### Crystals that contain silver: Debye temperature, Poisson's ratio and band gap

For 7 crystals that contain silver we computed the Debye temperature, Poisson's ratio and band gap at the r2SCAN+D4 level in the unnamed plane-wave code. The results are given in the following table.

\begin{tabular}{lrrr}
\hline
crystal & elastic Debye temperature (K) & Poisson's ratio & band gap (eV) \\
\hline
InAgS2 (R-3m) & 253.8 & 0.357 & 0.38 \\
CuAgBr2 (P-4m2) & 77.4 & 0.471 & 0.76 \\
Cu3AgBr4 (P-43m) & 114.1 & 0.448 & 0.84 \\
CuAg3Br4 (P-43m) & 63.6 & 0.478 & 0.91 \\
Ag3SI (R3) & 154.8 & 0.393 & 0.98 \\
Na2In3AgS6 (C2/m) & 321.4 & 0.276 & 1.27 \\
AgBr (zinc blende) & 61.6 & 0.476 & 1.52 \\
\hline
\end{tabular}

In this table there is no clear relation between the band gap and the Debye temperature. Of all the crystals listed, AgBr has the largest band gap at 1.52 eV, while InAgS2 has the smallest at 0.38 eV.